### Crystals of three elements, with mean nearest-neighbour distance and density

This table holds calculated mean nearest-neighbour distance and density for 21 crystals of three elements. The method is revTPSS, and the program is VASP 6.6.1. The column with the mean atomic mass needs no calculation. The formula fixes it.

| crystal | mean nearest-neighbour distance (Å) | density (g/cm³) | mean atomic mass (u) |
|---|---|---|---|
| YPtSb (half-Heusler) | 2.8348 | 9.6 | 135 |
| GaIn2Sb3 (P3m1) | 2.7422 | 5.6 | 111 |
| GaInSb2 (P-4m2) | 2.7154 | 5.6 | 107 |
| In4SbAs3 (P-43m) | 2.6841 | 5.5 | 101 |
| ZrCoSb (half-Heusler) | 2.6103 | 8.2 | 91 |
| Ga2SbAs (P-4m2) | 2.5298 | 5.4 | 84 |
| Ta2NbN3 (Cm) | 2.2185 | 12.6 | 83 |
| Ga4InAs5 (I-4) | 2.4756 | 5.3 | 77 |
| BaTaO3 (cubic perovskite) | 2.2187 | 8.8 | 73 |
| In2PN (P-4m2) | 2.3106 | 5.6 | 69 |
| Si4GeSn3 (P2) | 2.4870 | 4.4 | 68 |
| Ti2WSi2 (P4/mbm) | 2.4554 | 7.7 | 67 |
| CaMg2Sb2 (P-3m1) | 2.9350 | 3.9 | 66 |
| Nb4AlC3 (P6_3/mmc) | 2.2759 | 7.0 | 54 |
| CsMgCl3 (P6_3/mmc) | 2.7454 | 3.0 | 53 |
| AlInP2 (P-4m2) | 2.4270 | 3.7 | 51 |
| CdCu3O4 (Pm) | 1.9608 | 6.3 | 46 |
| CaZn2N2 (P-3m1) | 2.1737 | 5.4 | 40 |
| SnSiO4 (I4_1/a) | 1.7401 | 6.0 | 35 |
| CuScO2 (P6_3/mmc) | 1.9162 | 4.5 | 35 |
| Al2CS (P3m1) | 2.0357 | 2.6 | 25 |

Crystals with a higher mean atomic mass mostly have a larger mean nearest-neighbour distance too. Ta2NbN3 and CsMgCl3 go against this. Ta2NbN3 has the higher mean atomic mass, 83 u to 53 u, while its mean nearest-neighbour distance of 2.2185 Å is smaller than the 2.7454 Å of CsMgCl3. The mean nearest-neighbour distance ranges from 1.7401 Å for SnSiO4 up to 2.9350 Å for CaMg2Sb2.